Here is a table of 15 crystals with the half-Heusler structure with their mean nearest-neighbour distance and density, all calculated with HSE06 in VASP 6.6.1.

```
crystal,mean nearest-neighbour distance (Å),density (g/cm³)
NbRuP,2.50,7.729
NbRuSb,2.65,9.149
LiMgAs,2.67,3.019
ScRhS,2.55,5.885
TiPdGe,2.56,7.329
LiMgSb,2.74,4.031
MgInSb,3.06,4.918
PtRhSi,2.42,12.339
MgCuSb,2.69,5.837
CoSiGe,2.35,6.647
PdPtSi,2.46,11.968
TiPtGe,2.57,10.060
PtIrSi,2.43,15.523
MgCdGe,2.79,5.210
MgAgSb,2.82,6.110
```

The mean nearest-neighbour distance is largest for MgInSb, with 3.06 Å, and smallest for CoSiGe, with 2.35 Å. The density and the mean nearest-neighbour distance broadly run in opposite directions here. A higher density usually means a smaller mean nearest-neighbour distance, though not in every case. TiPtGe goes against this. Its density is higher than that of CoSiGe (10.060 g/cm³ against 6.647 g/cm³), yet its mean nearest-neighbour distance is larger (2.57 Å against 2.35 Å).